**Crystals that contain cadmium: calculated mean nearest-neighbour distance and extinction coefficient at 589 nm**

The table lists the mean nearest-neighbour distance and extinction coefficient at 589 nm of 13 crystals that contain cadmium. All values were calculated with PBEsol in GPAW.

| crystal | structure | mean nearest-neighbour distance (Å) | extinction coefficient at 589 nm |
|---|---|---|---|
| CdPbP2 | P-4m2 | 2.56 | 1.3 |
| NaCdF3 | cubic perovskite | 2.36 | 0.0 |
| CdCu2SiSe4 | I-42m | 2.38 | 0.9 |
| CdSnP2 | P-4m2 | 2.53 | 0.8 |
| KCdF3 | cubic perovskite | 2.37 | 0.0 |
| Mg4ZnCdO6 | P-3m1 | 2.13 | 0.0 |
| CdSnSe | Cmme | 2.87 | 5.0 |
| CdCu2SiTe4 | I-42m | 2.58 | 1.0 |
| CdO | rock salt | 2.34 | 0.5 |
| Cd2Cu2AsP | P-6m2 | 2.52 | 3.5 |
| RbCdF3 | cubic perovskite | 2.39 | 0.0 |
| CdCu2GeSe4 | I-42m | 2.42 | 0.8 |
| CsCdF3 | cubic perovskite | 2.41 | 0.0 |

A similar mean nearest-neighbour distance does not imply a similar extinction coefficient at 589 nm. CdSnP2 and Cd2Cu2AsP have mean nearest-neighbour distances of 2.53 Å and 2.52 Å but extinction coefficients at 589 nm of 0.8 and 3.5. In most cases, a larger mean nearest-neighbour distance goes with a higher extinction coefficient at 589 nm. A counterexample is found in RbCdF3 and CdO. With 2.39 Å against 2.34 Å, RbCdF3 has the larger mean nearest-neighbour distance. With 0.0 against 0.5, its extinction coefficient at 589 nm is still lower than that of CdO. The mean extinction coefficient at 589 nm is 0.0 over the 4 crystals that contain fluorine. Over all other crystals it is 1.5.